The table lists the density of states near the Fermi level, formation energy and volume per atom of 10 crystals of space group C2/m, calculated with PBEsol in GPAW 26.7.0.

```
crystal    DOS within 0.2 eV of the Fermi level (states/eV per atom)  formation energy (eV/atom)  volume per atom (Å³)
ZrHf2TiN4                                                        0.4                      -1.888                  11.1
LuYNi4Si4                                                        0.6                      -0.901                  14.4
W2MoSi6                                                          0.1                      -0.493                  13.4
Zn4TeSe2S                                                        0.2                      -0.376                  18.9
MgHf4Pt                                                          0.6                      -0.321                  19.8
TaNbGa6                                                          0.2                      -0.307                  15.5
V2W3                                                             0.6                      -0.066                  14.7
Al3Cu                                                            0.3                      -0.054                  14.8
Al6Ag                                                            0.4                      -0.001                  16.4
In2P3                                                            0.2                       0.092                  22.6
```

In most pairs of crystals, the one whose volume per atom is larger also has the higher formation energy. Zn4TeSe2S has a larger volume per atom than V2W3 (18.9 Å³ against 14.7 Å³), yet its formation energy is lower, at -0.376 eV/atom against -0.066 eV/atom. Another counterexample is MgHf4Pt, whose volume per atom is larger than that of Al3Cu (19.8 Å³ against 14.8 Å³), while its formation energy, at -0.321 eV/atom, is lower than the -0.054 eV/atom of Al3Cu. In2P3 shows the highest formation energy in the table (0.092 eV/atom), while ZrHf2TiN4 shows the lowest formation energy (-1.888 eV/atom).